Calculations with r2SCAN+D3(BJ) in the unnamed plane-wave code supplied the minimum direct gap, volume per atom and formation energy for the 19 crystals of space group R3m listed here.

| crystal | minimum direct gap (eV) | volume per atom (Å³) | formation energy (eV/atom) |
|---|---|---|---|
| Si4SnC5 | 2.842 | 11.3 | -0.045 |
| AlGa3InSb5 | 0.193 | 29.7 | -0.195 |
| Si4GeC5 | 3.695 | 10.5 | -0.231 |
| InBiTe3 | 1.104 | 33.2 | -0.320 |
| InSbTe2Se | 0.461 | 30.1 | -0.331 |
| Rb4CdAsP | 1.092 | 40.8 | -0.484 |
| ZnSnSe2 | 0.854 | 27.1 | -0.496 |
| K4CdAsP | 1.210 | 36.2 | -0.508 |
| Cs4CdAsP | 1.280 | 45.9 | -0.508 |
| Ga2TeSe | 0.918 | 27.4 | -0.520 |
| GaInTeSe | 0.957 | 30.0 | -0.537 |
| In2TeSe | 0.588 | 32.6 | -0.540 |
| InBiSe3 | 1.115 | 27.2 | -0.555 |
| GaSe | 1.464 | 24.5 | -0.683 |
| GaN | 2.297 | 11.3 | -0.698 |
| Lu4TeSeC2 | 0.504 | 24.8 | -0.739 |
| Sc4TeSeC2 | 0.703 | 22.1 | -0.762 |
| ScSbTe2Se | 1.144 | 29.2 | -0.811 |
| Zn2In2S5 | 0.389 | 21.7 | -0.852 |

The spread in formation energy is bounded by Zn2In2S5, at -0.852 eV/atom, and Si4SnC5, at -0.045 eV/atom. The formation energy does not appear to follow the volume per atom in any recognisable way here. AlGa3InSb5 and GaInTeSe have nearly the same volume per atom, 29.7 Å³ and 30.0 Å³, but clearly different formation energies: -0.195 eV/atom and -0.537 eV/atom.